We report calculated linear thermal expansion coefficient at 300 K, transverse speed of sound and band gap for 8 crystals that contain calcium. Calculations used PBEsol in Quantum ESPRESSO.

```
crystal             linear thermal expansion at 300 K (×10⁻⁶/K)  transverse speed of sound (km/s)  band gap (eV)
CaTl3 (Cu3Au type)                                         27.4                              1.26            0.0
CaLa3 (Cu3Au type)                                          9.8                              1.67            0.0
CaPd (CsCl type)                                           17.9                              1.90            0.0
CaPbTe2 (P4/mmm)                                           22.4                              1.93            0.9
SrCaTe2 (P4/mmm)                                           15.9                              2.23            1.4
Ca2TeSe (P4/mmm)                                           16.5                              2.64            1.5
SrCaF4 (P4/mmm)                                            19.5                              3.09            6.9
CaSiO3 (R-3c)                                               6.3                              3.51            3.6
```

A higher transverse speed of sound is mostly accompanied by a larger band gap. Compared with SrCaF4, CaSiO3 has a higher transverse speed of sound (3.51 km/s against 3.09 km/s), while its band gap is smaller (3.6 eV against 6.9 eV).